## Ionisation energy and electron affinity of films that contain silicon

All ionisation energy and electron affinity values in the following table come from LDA calculations in VASP 6.6.1. The table covers 9 films that contain silicon.

| crystal | crystal structure | film | ionisation energy (eV) | electron affinity (eV) |
|---|---|---|---|---|
| Sc2Si2O7(110) | C2/m | 15.1 Å | 7.5 | 3.40 |
| Si2N2O(110) | Cmc2_1 | 18.7 Å | 7.0 | 3.24 |
| Si2GeN4(010) | P2_1/m | 4.4 Å | 6.1 | 5.46 |
| Si3N4(0001) | P6_3/m | 4.3 Å | 6.1 | 4.82 |
| Si3Br(0001) | – | 10 Å, H-capped, Br at the surface | 5.3 | 4.75 |
| Si3GeSnC3(11-20) | P3m1 | 8.3 Å | 4.7 | 4.55 |
| SiGe2(100) | Pmn2_1 | 7.8 Å, H-capped | 4.6 | 3.53 |
| Si2GeSnC2(11-20) | P3m1 | 6.9 Å | 4.6 | 4.49 |
| NaAlSi(100) | – | 8 Å, Al at the surface | 3.5 | 3.47 |

Electron affinity does not follow ionisation energy here in any way I can make out. The largest electron affinity in the table belongs to Si2GeN4(010) (5.46 eV), the smallest to Si2N2O(110) (3.24 eV).